For 10 crystals of two elements, the Poisson's ratio and effective hole mass given here come from LDA calculations run in SIESTA 5.4.2.

| crystal | Poisson's ratio | hole mass (mₑ) |
|---|---|---|
| BaO (rock salt) | 0.2854 | 0.93 |
| MgO (rock salt) | 0.1682 | 0.84 |
| MgSe (wurtzite) | 0.3630 | 0.48 |
| ZnS (zinc blende) | 0.3171 | 0.36 |
| Si3As4 (P-43m) | 0.2415 | 0.32 |
| CdS (zinc blende) | 0.3756 | 0.28 |
| AlAs (zinc blende) | 0.2658 | 0.23 |
| SnSe (Pnma) | 0.2637 | 0.22 |
| CdTe (wurtzite) | 0.3648 | 0.16 |
| GaAs (zinc blende) | 0.2449 | 0.06 |

Among these crystals, the highest Poisson's ratio belongs to CdS and the lowest Poisson's ratio to MgO. In this set, Poisson's ratios and effective hole masses vary without any clear connection.